The table below lists mean nearest-neighbour distance, longitudinal speed of sound and maximum zone-centre phonon frequency without LO shift for 8 crystals that contain silicon, calculated with PBEsol in Quantum ESPRESSO.

```
crystal                mean nearest-neighbour distance (Å)  longitudinal speed of sound (km/s)  max. phonon at Γ, no LO shift (cm⁻¹)
BaSrSi (half-Heusler)                                 3.34                                3.40                                167.40
SrSi2 (P4_332)                                        2.66                                5.49                                418.98
PdSi2 (I4/mcm)                                        2.45                                5.72                                393.18
TiPtSi (Pnma)                                         2.46                                5.80                                452.47
WSi2 (P6_222)                                         2.56                                6.70                                420.38
RuSi (P2_13)                                          2.38                                6.75                                445.91
TiNiSi (P-62m)                                        2.40                                7.51                                439.40
TiSi3C4 (P3m1)                                        1.90                                9.75                                855.78
```

TiSi3C4 has the highest longitudinal speed of sound, 9.75 km/s, and BaSrSi the lowest, 3.40 km/s. Longitudinal speed of sound generally runs against mean nearest-neighbour distance: crystals whose mean nearest-neighbour distance is larger mostly have a lower longitudinal speed of sound. An exception: WSi2 has a mean nearest-neighbour distance of 2.56 Å against 2.45 Å for PdSi2, so the larger value, but a longitudinal speed of sound of 6.70 km/s against 5.72 km/s, which is higher. Of the crystals, 3 contain titanium. Their longitudinal speed of sound averages 7.69 km/s, against 5.61 km/s for the remainder.